Table of formation energy, mean nearest-neighbour distance and transverse speed of sound for crystals that contain cobalt

In this experiment 10 crystals that contain cobalt were calculated with PBEsol in VASP, and their formation energy, mean nearest-neighbour distance and transverse speed of sound are set out below.

| crystal | structure | formation energy (eV/atom) | mean nearest-neighbour distance (Å) | transverse speed of sound (km/s) |
|---|---|---|---|---|
| CoGe | CsCl type | -0.112 | 2.50 | 1.9 |
| CdCoO2 | P4/mmm | -0.623 | 2.23 | 2.3 |
| NbAlCoRu | P4mm | -0.430 | 2.58 | 3.0 |
| Ga2CoRu | P4/mmm | -0.321 | 2.51 | 3.1 |
| Co7Pt | Fm-3m | 0.006 | 2.50 | 3.1 |
| Al4CoOs3 | Im-3m | -0.419 | 2.57 | 3.2 |
| NbAlCoCu | P4mm | -0.269 | 2.50 | 3.3 |
| CoMoSi | half-Heusler | -0.254 | 2.38 | 3.5 |
| Co3Mo | Cu3Au type | -0.053 | 2.50 | 3.9 |
| Al4Co3Os | Im-3m | -0.566 | 2.49 | 4.0 |

The transverse speed of sound ranges from 1.9 km/s for CoGe to 4.0 km/s for Al4Co3Os. No clear relation between the mean nearest-neighbour distance and the transverse speed of sound appears in this table. With nearly equal mean nearest-neighbour distance, 2.50 Å for CoGe and 2.49 Å for Al4Co3Os, the two crystals differ clearly in transverse speed of sound: 1.9 km/s against 4.0 km/s.